Using PBE in Quantum ESPRESSO 7.5, we calculated the Fermi velocity and density of states near the Fermi level of 10 crystals of two elements, and the results are collected in the table below. Each structure had first been relaxed with PBEsol, a separate method from that used for the calculations themselves. Mean atomic masses come straight from the formulae rather than from the calculations.

```
crystal    structure  mean Fermi velocity (×10⁵ m/s)  DOS within 0.2 eV of the Fermi level (states/eV per atom)  mean atomic mass (u)
TiSi        P6_3/mmc                             3.2                                                        0.3                    38
Co3Au     Cu3Au type                             3.5                                                        1.0                    93
HfTa            Cmmm                             4.3                                                        1.6                   180
TaGa3         I4/mmm                             4.4                                                        0.2                    98
AgSe     zinc blende                             5.2                                                        0.9                    93
WAs2          I4/mmm                             5.6                                                        0.6                   111
TiRu       CsCl type                             7.3                                                        0.3                    74
TaW2            Fmmm                             7.9                                                        0.4                   183
PtSi        wurtzite                             9.3                                                        0.3                   112
Si2Sn         I4/mmm                            12.1                                                        0.5                    58
```

Plotting the Fermi velocity against the density of states near the Fermi level for these crystals would give a scatter with no clear trend.